Band gaps of crystals of space group P-4m2: calculated values

The band gaps of 6 crystals of space group P-4m2 have been calculated with PBE, using CP2K. The results are collected in the following table. The crystal structures had been relaxed with r2SCAN before these calculations were made. The mean atomic mass in the table is not a result of the calculations but follows from the formula. It is known that band gaps from PBE are usually smaller than those measured.

| crystal | mean atomic mass (u) | band gap (eV) |
|---|---|---|
| ZrNbO4 | 41 | 0.0 |
| ZrTiS4 | 45 | 0.3 |
| ZrTiSe4 | 76 | 0.0 |
| Si3Ge | 39 | 0.4 |
| ZrTiO4 | 34 | 2.4 |
| ZrSiO4 | 31 | 2.2 |

A tendency is seen for the mean atomic mass to fall as the band gap rises: a larger band gap mostly goes with a lower mean atomic mass. This tendency is not followed by ZrTiS4 and ZrNbO4. Although ZrTiS4 has the larger band gap (0.3 eV, compared with 0.0 eV for ZrNbO4), its mean atomic mass of 45 u is higher than the 41 u of ZrNbO4. A mean band gap of 1.5 eV is found for the 3 crystals that contain oxygen, compared with 0.2 eV for the rest. The band gap is seen to fall at every step of the series ZrTiO4 2.4 eV, ZrTiS4 0.3 eV, ZrTiSe4 0.0 eV, in which a single element is replaced by the next one down its group.